# Point defects in crystals that contain aluminium: maximum gap near the Fermi level and distance to the site's neighbours

This table covers 12 point defects in crystals that contain aluminium. For each one it gives the maximum gap near the Fermi level and distance to the site's neighbours. We calculated these with PBEsol, using VASP 6.6.1.

| crystal | crystal structure | defect | max. gap near the Fermi level (eV) | mean distance to neighbours (Å) |
|---|---|---|---|---|
| Al2Ga3InN6 | P3m1 | Ge-doped, cell of 36 atoms | 0.54 | 2.35 |
| Al7GaSb4As4 | Cm | 7.14% Cd | 0.21 | 2.68 |
| Al2GaIn4P7 | R3m | 25% Zn | 0.39 | 2.38 |
| GaAlN2 | P3m1 | O-doped, cell of 36 atoms | 2.49 | 1.99 |
| GaAlP2 | R3m | As-doped, +4.5% biaxial strain in the (0001) plane, cell of 28 atoms | 0.81 | 2.49 |
| Al2CdSe4 | I-4 | Ga-doped, cell of 35 atoms | 1.97 | 2.42 |
| AlAs | zinc blende | P-doped, cell of 32 atoms | 1.31 | 2.39 |
| YAl7N8 | Cmmm | 12.5% C | 2.50 | 2.14 |
| Al3As2P | P3m1 | 16.7% Sn | 0.64 | 2.67 |
| Sc3Al2GaN6 | Cm | 5.56% O | 1.86 | 2.04 |
| AlGaO3 | R-3 | Cd-doped, cell of 40 atoms | 3.45 | 2.20 |
| AlGa2N3 | Cmc2_1 | 5.56% O | 2.33 | 1.99 |

We split the table into two groups. The 5 crystals that contain nitrogen have a mean distance to the site's neighbours of 2.10 Å. The others average 2.46 Å. The distance to the site's neighbours and the maximum gap near the Fermi level tend to move in opposite directions. A crystal with a larger distance to the site's neighbours usually has a smaller maximum gap near the Fermi level. The trend does not hold for As-doped GaAlP2 and Al2GaIn4P7 with 25% Zn. As-doped GaAlP2 has a distance to the site's neighbours of 2.49 Å and Al2GaIn4P7 with 25% Zn one of 2.38 Å. Still, the maximum gap near the Fermi level of As-doped GaAlP2 is larger: 0.81 eV against 0.39 eV.